## Calculated surface energy and mean nearest-neighbour distance of films with (0001) faces

This table gives the surface energy and mean nearest-neighbour distance of 7 films with (0001) faces. The figures were calculated, using CHGNet 0.3.0+D3(BJ) within the chgnet package.

```
crystal	crystal structure	film	surface energy (J/m²)	mean nearest-neighbour distance (Å)
Te(0001)	P3_121	11.9 Å	0.19	2.88
Ga2Se3(0001)	P6_122	9.6 Å	0.25	2.41
In2O3(0001)	R-3c	7.4 Å	1.05	2.09
LiNbO3(0001)	R-3	18.9 Å	0.49	1.93
Ga2O3(0001)	R-3c	9.0 Å	0.90	1.89
Ge3N4(0001)	P6_3/m	4.6 Å	1.66	1.81
Si3N4(0001)	P6_3/m	5.9 Å	2.60	1.67
```

For the surface energy, the extremes are Si3N4(0001) (2.60 J/m²) and Te(0001) (0.19 J/m²), the former being the highest and the latter the lowest. There is a tendency, rather than a strict rule, for a higher surface energy to accompany a smaller mean nearest-neighbour distance. The trend does not hold for In2O3(0001) and LiNbO3(0001). Although the surface energy of In2O3(0001) is higher (1.05 J/m² against 0.49 J/m²), its mean nearest-neighbour distance of 2.09 Å is larger than the 1.93 Å of LiNbO3(0001).